Table of minimum direct gap, volume per atom and formation energy for crystals of space group P3m1

For 12 crystals of space group P3m1, the minimum direct gap, volume per atom and formation energy were calculated with PBEsol, using VASP. The results are given in the table below.

```
crystal      minimum direct gap (eV)  volume per atom (Å³)  formation energy (eV/atom)
In3AsP2                          0.1                26.303                      -0.195
HgPb2SeS2                        0.5                24.691                      -0.372
AlGa7As8                         0.5                22.722                      -0.319
Mg3Cd3Te5Se                      0.7                32.714                      -0.629
Zn4Cd4Te7Se                      0.8                30.246                      -0.392
Ag2ICl                           0.8                29.412                      -0.360
Zn2SnS3                          0.9                22.732                      -0.562
ZrSi7C8                          1.0                10.992                      -0.169
Y4AlInN6                         1.4                16.119                      -1.257
B3SbAs2                          1.5                15.066                       0.168
AlSiP                            1.9                20.439                      -0.332
Sc3Al2GaN6                       2.6                12.439                      -1.419
```

The formation energy ranges from -1.419 eV/atom for Sc3Al2GaN6 to 0.168 eV/atom for B3SbAs2. Knowing the volume per atom of a crystal in this table gives no clear indication of its formation energy. The mean formation energy is -0.832 eV/atom for the 4 crystals that contain aluminium and -0.314 eV/atom for the others.